### The maximum atomic spin moment and Fermi velocity of crystals of space group Pmm2

For 11 crystals of space group Pmm2, the maximum atomic spin moment and Fermi velocity were calculated with PBE using Quantum ESPRESSO, and the results are given in the following table.

```
crystal   max. spin moment of an atom (μB)  mean Fermi velocity (×10⁵ m/s)
FeCo3                                2.546                             2.2
Co2NiAg                              1.878                             2.4
Co2NiRu                              1.827                             2.4
TiHClO                               0.947                             2.4
Co2NiIr                              1.941                             2.7
Co2NiPd                              1.926                             2.8
Co2NiRh                              1.932                             2.8
MnCoNiPd                             3.382                             3.0
RuWCN                                0.284                             3.4
FeCuRe2                              1.756                             3.6
FeCoCuAu                             2.899                             4.2
```

Across these crystals, the Fermi velocity varied without any evident pattern with respect to the maximum atomic spin moment. No crystal in the table exceeded MnCoNiPd in maximum atomic spin moment (3.382 μB), and none fell below RuWCN (0.284 μB).